Ionisation energy, effective hole mass and electron affinity of single layers

The table below lists the ionisation energy, effective hole mass and electron affinity of 6 single layers, as calculated with r2SCAN in VASP 6.6.1. The geometries were taken from an earlier relaxation with PBEsol.

```
crystal,ionisation energy (eV),hole mass (mₑ),electron affinity (eV)
GeSnSb4Se8,5.223,0.828,4.703
HfSn3Se6S2,6.389,0.520,5.797
ZrSeS,6.148,0.221,5.206
Hf3Se2S4,6.102,0.213,5.030
Zr8TeSe3S12,6.028,0.227,5.256
Bi4Sb2Te3S6,5.671,0.950,4.753
```

A larger electron affinity tends to go with a higher ionisation energy in this table. This does not hold for Zr8TeSe3S12 and ZrSeS. The electron affinity of Zr8TeSe3S12 is larger (5.256 eV against 5.206 eV), but its ionisation energy is lower (6.028 eV against 6.148 eV). The smallest electron affinity is obtained for GeSnSb4Se8, with 4.703 eV, and the largest for HfSn3Se6S2, with 5.797 eV.